The table lists electron affinity, ionisation energy and band gap for 9 single layers, all calculated with vdW-DF-cx in SIESTA. All crystal structures had first been relaxed with rev-vdW-DF2.

```json
[
  {"crystal": "CrSiTe3", "electron affinity (eV)": 4.485, "ionisation energy (eV)": 5.0, "band gap (eV)": 0.544},
  {"crystal": "MnNi2Cl6", "electron affinity (eV)": 5.632, "ionisation energy (eV)": 6.2, "band gap (eV)": 0.578},
  {"crystal": "Sn2SeS", "electron affinity (eV)": 3.439, "ionisation energy (eV)": 4.5, "band gap (eV)": 1.041},
  {"crystal": "WMoTe4", "electron affinity (eV)": 3.731, "ionisation energy (eV)": 4.8, "band gap (eV)": 1.110},
  {"crystal": "Ge2PBr", "electron affinity (eV)": 4.214, "ionisation energy (eV)": 5.4, "band gap (eV)": 1.225},
  {"crystal": "Ge2SeS", "electron affinity (eV)": 3.332, "ionisation energy (eV)": 4.7, "band gap (eV)": 1.359},
  {"crystal": "MoO3", "electron affinity (eV)": 6.739, "ionisation energy (eV)": 8.3, "band gap (eV)": 1.545},
  {"crystal": "GeS", "electron affinity (eV)": 3.389, "ionisation energy (eV)": 5.0, "band gap (eV)": 1.630},
  {"crystal": "AlTlBr4", "electron affinity (eV)": 3.576, "ionisation energy (eV)": 6.3, "band gap (eV)": 2.720}
]
```

The largest electron affinity in the table is that of MoO3 (6.739 eV), the smallest that of Ge2SeS (3.332 eV). In crystals whose ionisation energy is higher, the electron affinity is mostly larger. AlTlBr4 goes against this: its ionisation energy is higher than that of CrSiTe3 (6.3 eV against 5.0 eV), yet its electron affinity of 3.576 eV is smaller than the 4.485 eV of CrSiTe3. The 3 crystals that contain sulfur have a mean electron affinity of 3.387 eV, the others one of 4.729 eV. Similar ionisation energy, different electron affinity: MnNi2Cl6 has 6.2 eV and 5.632 eV, AlTlBr4 has 6.3 eV and 3.576 eV.